# On the mean nearest-neighbour distance, density of states near the Fermi level, work function and surface energy of films with (001) faces

The following table gives calculated values of the mean nearest-neighbour distance, density of states near the Fermi level, work function and surface energy for 15 films with (001) faces. All calculations were carried out with PBEsol in the unnamed code.

```
crystal        crystal structure    film  mean nearest-neighbour distance (Å)  DOS within 0.2 eV of the Fermi level (states/eV per atom)  work function (eV)  surface energy (J/m²)
Ti2N(001)                 rutile   6.0 Å                                 1.97                                                       1.06                 3.2                    3.0
Ta8Au(001)                I4/mmm   3.4 Å                                 2.63                                                       1.44                 4.0                    2.9
Hf2Cu(001)                I4/mmm  16.5 Å                                 2.78                                                       1.36                 4.0                    2.8
TiW(001)                  P2_1/m   5.1 Å                                 2.52                                                       1.95                 3.5                    2.6
CoRuSi2(001)                P2_1  13.7 Å                                 2.32                                                       0.52                 4.6                    2.1
CoCu(001)                   P2/m  18.2 Å                                 2.41                                                       0.89                 5.0                    2.0
PtSi(001)                   Pnma  11.8 Å                                 2.40                                                       0.29                 4.8                    1.7
LaMnSi2(001)                Cmcm   4.0 Å                                 2.54                                                       0.73                 3.6                    1.6
NiPdSiGe(001)             P2_1/m  18.0 Å                                 2.34                                                       0.36                 4.6                    1.5
NiPdGe(001)               P4/nmm  18.6 Å                                 2.41                                                       0.18                 4.5                    1.3
YP(001)                rock salt  11.2 Å                                 2.76                                                       0.09                 4.1                    0.9
Sr2CrO4(001)              I4/mmm  12.5 Å                                 2.09                                                       0.40                 2.5                    0.7
LuS(001)               rock salt   8.0 Å                                 2.57                                                       0.31                 2.5                    0.6
YSe(001)               rock salt  11.4 Å                                 2.85                                                       0.51                 2.9                    0.5
PdSe2(001)                  Pa-3  15.8 Å                                 2.47                                                       0.57                 4.9                    0.4
```

No clear relation between the mean nearest-neighbour distance and the work function appeared in this table. A similar mean nearest-neighbour distance did not mean a similar work function. The crystals LaMnSi2(001) and LuS(001) had a mean nearest-neighbour distance of 2.54 Å and 2.57 Å, but a work function of 3.6 eV and 2.5 eV.